This table lists the elastic constant C13 and elastic constant C12 of 16 crystals of four elements, which I calculated with SevenNet-0 in SevenNet.

| crystal | C13 (GPa) | C12 (GPa) |
|---|---|---|
| ZrHfTaN3 (P3m1) | 266.19 | 245 |
| TaNbCN (P-6m2) | 187.20 | 161 |
| Co3Pd3Si2Ge (P-6) | 161.26 | 142 |
| ZrNiRuSi2 (I-4m2) | 157.69 | 136 |
| Co2Cu4PdPt (P4mm) | 131.19 | 90 |
| ZrNbCrN3 (I4mm) | 122.43 | 288 |
| La2ScTiO6 (P4/mmm) | 108.08 | 133 |
| Ca2TiNbO6 (P4/mmm) | 102.01 | 151 |
| Y3AlIn2N6 (P3m1) | 91.47 | 93 |
| Mg2Sc3GaO8 (R-3m) | 89.40 | 101 |
| CaPt3PbO8 (R3m) | 83.82 | 107 |
| Ca2NbSnO6 (P4/mmm) | 72.74 | 144 |
| AlB4Sb4N (R3m) | 49.91 | 76 |
| Sr2CrHgS4 (P4/mmm) | 18.33 | 38 |
| RbLiSO (P3m1) | 17.16 | 33 |
| AlAgSeO (R3m) | 13.44 | 99 |

I see a tendency for crystals with a higher elastic constant C12 to have a higher elastic constant C13 too, with some exceptions. Compare Ca2NbSnO6 with Co2Cu4PdPt. With 144 GPa against 90 GPa, Ca2NbSnO6 has a higher elastic constant C12, yet its elastic constant C13 of 72.74 GPa is lower than the 131.19 GPa of Co2Cu4PdPt.

Averaged over the 3 crystals that contain zirconium, the elastic constant C12 is 223 GPa. For the rest it is 105 GPa. The elastic constant C12 is highest for ZrNbCrN3, at 288 GPa, and lowest for RbLiSO, at 33 GPa.